**Calculated mean nearest-neighbour distance, bulk modulus and shear modulus for crystals that contain selenium**

For this part of the report, 11 crystals that contain selenium were calculated with r2SCAN+D4 in VASP, and their mean nearest-neighbour distance, bulk modulus and shear modulus are given in the table.

```
crystal      structure  mean nearest-neighbour distance (Å)  bulk modulus (GPa)  shear modulus (GPa)
BeSe       zinc blende                               2.2299               81.69                   57
Cd2SeS          P4/mmm                               2.7803               78.63                   37
ZnSe       zinc blende                               2.4432               67.03                   28
BiSe             P-3m1                               2.9257               35.61                   18
MgSe       zinc blende                               2.5635               51.30                   18
MgHgSe2           P3m1                               2.5976               51.04                   15
CdSe       zinc blende                               2.6480               53.64                   15
Mg4Te3Se          P3m1                               2.6970               41.08                   14
Se3S             Im-3m                               2.7461               83.86                   11
K4SeS             R-3m                               3.2214               19.46                    9
CsKSe     half-Heusler                               3.5095               15.30                    5
```

Of all the crystals in the table, CsKSe had the largest mean nearest-neighbour distance (3.5095 Å), and BeSe had the smallest mean nearest-neighbour distance (2.2299 Å). I found that a higher shear modulus usually went together with a smaller mean nearest-neighbour distance. Cd2SeS and MgHgSe2 went against this. With 37 GPa, Cd2SeS had a higher shear modulus than MgHgSe2, which had 15 GPa. Even so, the mean nearest-neighbour distance of Cd2SeS, 2.7803 Å, was larger than that of MgHgSe2, 2.5976 Å.